# Crystals that contain lutetium: density, mean nearest-neighbour distance, formation energy and band gap

Table contents: density, mean nearest-neighbour distance, formation energy and band gap of 18 crystals that contain lutetium, from PBEsol calculations performed with CP2K.

| crystal | structure | density (g/cm³) | mean nearest-neighbour distance (Å) | formation energy (eV/atom) | band gap (eV) |
|---|---|---|---|---|---|
| CsLuSeS | P2/m | 6.04 | 2.918 | -1.7671 | 1.79 |
| LuAl3 | P6_3/mmc | 5.82 | 2.841 | -0.4008 | 0.00 |
| LuPdSb | half-Heusler | 9.88 | 2.802 | -1.0593 | 0.18 |
| Lu2BiAs | P4/nmm | 9.01 | 2.770 | -0.6572 | 0.00 |
| Lu2Y2O | P4/mmm | 8.07 | 2.574 | -1.1496 | 0.00 |
| LuInN2 | P4/mmm | 10.11 | 2.350 | -0.9091 | 0.00 |
| LuNi4P2 | P4_2/mnm | 9.11 | 2.334 | -0.9021 | 0.00 |
| Lu2YScO6 | R3 | 6.88 | 2.143 | -3.5480 | 4.00 |
| La2LuAlO6 | R-3 | 7.53 | 2.047 | -3.3947 | 4.38 |
| Lu2TaN3O | Immm | 10.81 | 2.026 | -1.8359 | 0.16 |
| Lu3GeN3O2 | Fmm2 | 10.49 | 2.023 | -1.9158 | 2.47 |
| LuAlO3 | R32 | 7.52 | 2.001 | -3.1976 | 4.00 |
| LaLuAl2O6 | Imm2 | 7.32 | 1.980 | -3.3232 | 4.37 |
| LuScNb2O8 | P2 | 6.22 | 1.952 | -3.1694 | 3.46 |
| LuScTi2O7 | C2/m | 4.78 | 1.883 | -3.3737 | 3.64 |
| LuV2BiO8 | I-4 | 7.03 | 1.837 | -2.4708 | 2.38 |
| LuNi2B2C | I4/mmm | 8.77 | 1.835 | -0.5522 | 0.00 |
| LuYB4C4 | P4/m | 6.03 | 1.740 | -0.4578 | 0.00 |

A higher formation energy is mostly accompanied by a smaller band gap. For LuAlO3 and LuScTi2O7 the trend does not hold: LuAlO3 has the higher formation energy (-3.1976 eV/atom, -3.3737 eV/atom for LuScTi2O7), and its band gap of 4.00 eV is larger than the 3.64 eV of LuScTi2O7. LuAl3 has the highest formation energy in the table (-0.4008 eV/atom), and Lu2YScO6 has the lowest formation energy (-3.5480 eV/atom). The formation energy averages -2.7379 eV/atom over the 10 entries that contain oxygen and -0.8382 eV/atom over all other entries.